# Calculated mean nearest-neighbour distance and surface energy of films that contain carbon

Here we collect calculated mean nearest-neighbour distance and surface energy for 17 films that contain carbon. The calculations used PBE and were run in Quantum ESPRESSO.

\begin{tabular}{lrrrr}
\hline
crystal & crystal structure & film & mean nearest-neighbour distance (Å) & surface energy (J/m²) \\
\hline
Hf2Ti2CN3(11-20) & R-3m & 6.3 Å & 2.0827 & 2.8 \\
VC(001) & rock salt & 12.5 Å & 2.0202 & 1.2 \\
Hf3TiC2N2(110) & P4mm & 4.5 Å & 2.1543 & 1.6 \\
TiSiC2(11-20) & P3m1 & 4.8 Å & 1.8891 & 2.1 \\
LaC2(110) & I4/mmm & 14.0 Å & 1.7452 & 0.5 \\
Ti2C(001) & Fd-3m & 4.3 Å & 2.0928 & 1.9 \\
Nb2CO(10-10) & R-3m & 5.5 Å & 2.0889 & 1.9 \\
Ti4CN3(11-20) & R-3m & 7.5 Å & 2.0364 & 2.9 \\
Ta2NbC3(001) & Immm & 9.5 Å & 2.1735 & 3.3 \\
ZrHf2C3(001) & Immm & 19.8 Å & 2.2873 & 3.6 \\
HfC(001) & rock salt & 9.3 Å & 2.2771 & 1.7 \\
Nb6C5(110) & C2/m & 13.6 Å & 2.1094 & 2.7 \\
ZrNb3C4(11-20) & R-3m & 6.4 Å & 2.1294 & 3.0 \\
HfTi2CN2(010) & Immm & 4.4 Å & 2.1199 & 1.5 \\
GePb3C2(11-20) & P3m1 & 4.0 Å & 2.3173 & 0.5 \\
ZrInCN(110) & P4/mmm & 9.3 Å & 2.2123 & 0.8 \\
Ta2VC3(001) & Immm & 14.0 Å & 2.1353 & 3.5 \\
\hline
\end{tabular}

The surface energy and the mean nearest-neighbour distance do not appear to be related in any clear way for these crystals. Of all the crystals listed, GePb3C2(11-20) has the largest mean nearest-neighbour distance, at 2.3173 Å. The smallest value belongs to LaC2(110), at 1.7452 Å.